Below are 13 films with (100) faces with their work function, density of states near the Fermi level and surface energy, as calculated using GPAW 26.7.0 with PBE.

```
crystal         crystal structure    film  work function (eV)  DOS within 0.2 eV of the Fermi level (states/eV per atom)  surface energy (J/m²)
Hf2CN(100)                   C2/m   9.7 Å                 3.2                                                       0.38                    3.3
TiNbB2(100)                Pmn2_1   9.3 Å                 3.9                                                       0.54                    3.3
CoB(100)                     Pnma   7.7 Å                 4.3                                                       0.75                    3.0
VPt4Mo(100)                  C2/m   4.2 Å                 5.5                                                       1.99                    2.3
ZrCuSiAs(100)              P4/nmm   7.3 Å                 4.5                                                       0.51                    1.6
Al2Cu(100)                 I4/mcm  12.2 Å                 4.4                                                       0.41                    1.3
ScCuP2(100)                P4/nmm   7.2 Å                 4.2                                                       0.34                    1.3
LaPdRuSn2(100)              I-4m2   8.9 Å                 3.7                                                       0.70                    0.9
Al6Co(100)                   C2/m  12.9 Å                 4.1                                                       0.39                    0.7
SrCoAgAs2(100)             P4/nmm   4.4 Å                 3.2                                                       0.72                    0.7
Ba3SrBi2(100)                Immm   8.0 Å                 2.6                                                       0.69                    0.4
Ba4BiSb(100)                 I4mm   8.0 Å                 2.6                                                       0.80                    0.4
GaSb(100)                   I-4m2  11.1 Å                 4.4                                                       0.34                    0.2
```

Work function and density of states near the Fermi level do not appear to be related in any clear way here.